The following table covers 9 nickel-doped crystals that contain germanium. It shows their calculated substitution energy, change in volume per atom and distance to the site's neighbours, obtained with MACE-MPA-0 in MACE.

```
crystal     crystal structure                      defect  substitution energy (eV)  change in volume (%)  mean distance to neighbours (Å)
FeCo2Ge               Heusler  Ni-doped, cell of 32 atoms                     0.175                   0.1                           2.4908
Co4Si3Ge                   R3  Ni-doped, cell of 32 atoms                     0.175                   0.2                           2.5657
ZnCu2GeTe4              I-42m  Ni-doped, cell of 32 atoms                     0.294                  -0.7                           2.4987
Fe2Co3Ge                P-3m1  Ni-doped, cell of 36 atoms                     0.347                  -0.4                           2.4995
MnAlGe                 P4/nmm  Ni-doped, cell of 24 atoms                     0.598                  -1.4                           2.6026
PdIrGe                 P4/nmm  Ni-doped, cell of 24 atoms                     0.632                  -1.0                           2.3611
W4Si7Ge                  Amm2  Ni-doped, cell of 36 atoms                     0.774                  -0.3                           2.6085
Pd2SiGe                Pmc2_1  Ni-doped, cell of 32 atoms                     0.949                  -0.2                           2.6487
Ge3N4                  P6_3/m  Ni-doped, cell of 42 atoms                     3.617                   0.7                           1.8911
```

Put the distance to the site's neighbours column next to the substitution energy column and no pattern appears. In this set there is no clear link between them.

Two points apply to the defects. They are neutral, and their energies are for exchange of atoms with the pure elements.